Below you'll find density, mean nearest-neighbour distance and formation energy of 7 crystals of space group P6_3/mmc, as calculated with SevenNet-0 in SevenNet 0.13.0.

| crystal | density (g/cm³) | mean nearest-neighbour distance (Å) | formation energy (eV/atom) |
|---|---|---|---|
| Ni2Sn | 9.3 | 2.533 | -0.163 |
| Ir2Si | 16.4 | 2.529 | -0.318 |
| WB2 | 12.3 | 1.943 | -0.434 |
| Pt2Sn3 | 11.1 | 2.771 | -0.532 |
| LiCuS | 3.8 | 2.433 | -0.680 |
| ZrAs | 6.7 | 2.730 | -1.139 |
| LaAs | 4.9 | 3.021 | -1.332 |

Of all entries, Ir2Si shows the highest density, 16.4 g/cm³, and LiCuS the lowest, 3.8 g/cm³. There is a tendency for density and formation energy to rise together: where the density is higher, the formation energy is usually higher too. Not every crystal follows the trend. For WB2 the density is 12.3 g/cm³, higher than the 9.3 g/cm³ of Ni2Sn, and still its formation energy (-0.434 eV/atom) is lower than that of Ni2Sn (-0.163 eV/atom).